# Computed effective hole mass and band gap across crystals of space group P4/mmm that contain oxygen

Calculated effective hole mass and band gap are given for 10 crystals of space group P4/mmm that contain oxygen, using PBE as implemented in CP2K 2026.2. Crystal structures were relaxed beforehand with r2SCAN.

| crystal | hole mass (mₑ) | band gap (eV) |
|---|---|---|
| BaHf2SnO6 | 0.533 | 2.8 |
| Hf2SnPb3O9 | 1.715 | 2.4 |
| ZrHf2Pb3O9 | 1.735 | 2.3 |
| Ca2TiSnO6 | 1.210 | 1.8 |
| Sr3HfTi2O9 | 1.242 | 1.8 |
| TiSnPb2O6 | 0.462 | 1.7 |
| Ti2SnPbO6 | 0.357 | 1.1 |
| Sr2ScNbO6 | 1.458 | 0.8 |
| Ba4Sn5PbO15 | 1.821 | 0.7 |
| ScAlBi2O6 | 1.491 | 0.7 |

Across these crystals, effective hole mass does not follow band gap in any evident way. We find the smallest effective hole mass for Ti2SnPbO6, 0.357 mₑ, and the largest for Ba4Sn5PbO15, 1.821 mₑ.

As with any such calculation, the results leave open whether all of these crystals can be made. Several exist only on paper.